## Table of density and mean nearest-neighbour distance for crystals of three elements

Calculations with PET-OMat-S in UPET 0.3.1 gave the density and mean nearest-neighbour distance of 11 crystals of three elements shown in the table. The mean atomic mass listed for each crystal follows directly from its formula.

<table>
<tr><th>crystal</th><th>structure</th><th>density (g/cm³)</th><th>mean atomic mass (u)</th><th>mean nearest-neighbour distance (Å)</th></tr>
<tr><td>NiRhPb4</td><td>I422</td><td>12.1</td><td>165</td><td>2.9194</td></tr>
<tr><td>CrGa8W</td><td>C2/m</td><td>8.5</td><td>79</td><td>2.6375</td></tr>
<tr><td>V3AsP2</td><td>Cmcm</td><td>5.7</td><td>48</td><td>2.4005</td></tr>
<tr><td>Al3Ga3Fe2</td><td>P2/m</td><td>5.3</td><td>50</td><td>2.3743</td></tr>
<tr><td>TiMo3N2</td><td>Imm2</td><td>8.3</td><td>61</td><td>2.0947</td></tr>
<tr><td>GaIn3N4</td><td>Pc</td><td>6.5</td><td>59</td><td>2.0727</td></tr>
<tr><td>Mn3CuN</td><td>Pm-3m</td><td>7.4</td><td>48</td><td>2.0522</td></tr>
<tr><td>Co3TeO6</td><td>R3</td><td>6.0</td><td>40</td><td>1.9965</td></tr>
<tr><td>CoNiB2</td><td>Pmn2_1</td><td>7.3</td><td>35</td><td>1.9650</td></tr>
<tr><td>WMoO6</td><td>Imma</td><td>5.4</td><td>47</td><td>1.8430</td></tr>
<tr><td>NbV3O10</td><td>Amm2</td><td>3.1</td><td>29</td><td>1.7560</td></tr>
</table>

Crystals with a higher density tend to have a higher mean atomic mass. One exception: density is 7.3 g/cm³ for CoNiB2 and 5.3 g/cm³ for Al3Ga3Fe2, while mean atomic mass is 35 u for CoNiB2 and 50 u for Al3Ga3Fe2, so the mean atomic mass of CoNiB2 is lower despite its higher density. Al3Ga3Fe2 is less dense than CoNiB2 even though its atoms are heavier. The reason is that they take up more room: 15.9 Å³ per atom against 7.9 Å³. Mean density: 4.8 g/cm³ for the 3 crystals that contain oxygen, 7.6 g/cm³ for the rest. Of all entries, NiRhPb4 has the highest density, at 12.1 g/cm³, and NbV3O10 the lowest, at 3.1 g/cm³.